The table below gives the mean nearest-neighbour distance, formation energy, density and band gap of 6 crystals that contain magnesium, calculated with revPBE+D3(BJ) in Quantum ESPRESSO.

```
crystal     structure  mean nearest-neighbour distance (Å)  formation energy (eV/atom)  density (g/cm³)  band gap (eV)
MgO         rock salt                               2.0980                       -2.83             3.62          5.009
Mg2SeS           P3m1                               2.4545                       -1.37             2.81          3.154
MgHgS2            R3m                               2.4582                       -0.87             5.07          0.932
Mg2Si    antifluorite                               2.6945                       -0.16             2.11          0.161
Mg2Pb    antifluorite                               2.9233                       -0.01             5.52          0.000
Mg2Sb    antifluorite                               2.9144                       -0.09             3.71          0.000
```

Every crystal holds the same rank in mean nearest-neighbour distance as in formation energy. The mean nearest-neighbour distance ranges from 2.0980 Å for MgO to 2.9233 Å for Mg2Pb.